The lattice parameter c and Poisson's ratio of crystals of space group C222 that contain phosphorus

For 10 crystals of space group C222 that contain phosphorus, the lattice parameter c and Poisson's ratio were calculated with PET-OMAD-S using UPET, and the results are collected in the following table. The mean atomic mass in the table is not a result of the calculations but follows from the formula.

| crystal | mean atomic mass (u) | c (Å) | Poisson's ratio |
|---|---|---|---|
| In6SbAsP4 | 84 | 6.014 | 0.3023 |
| In4Cu2AsPSe4 | 84 | 5.896 | 0.3283 |
| Sc4Cu2AsPSe4 | 61 | 5.862 | 0.4409 |
| AlGa2In3P6 | 58 | 5.697 | 0.2930 |
| Al6SbAsP4 | 40 | 5.613 | 0.2831 |
| Ga6SbAsP4 | 62 | 5.580 | 0.2616 |
| Ga4Cu2AsPSe4 | 69 | 5.557 | 0.3041 |
| Al4GaInP6 | 40 | 5.538 | 0.2850 |
| ZnCd3P8 | 54 | 4.351 | 0.2766 |
| Zn3CdP8 | 46 | 4.218 | 0.2597 |

On the whole, a higher Poisson's ratio goes with a larger lattice parameter c in this table. Compared with In6SbAsP4, Sc4Cu2AsPSe4 has the higher Poisson's ratio (0.4409 against 0.3023). Even so, its lattice parameter c is smaller: 5.862 Å against 6.014 Å. For Ga6SbAsP4, the Poisson's ratio is 0.2616 and the lattice parameter c is 5.580 Å. For Zn3CdP8, the Poisson's ratio is nearly the same at 0.2597, while the lattice parameter c is clearly different at 4.218 Å.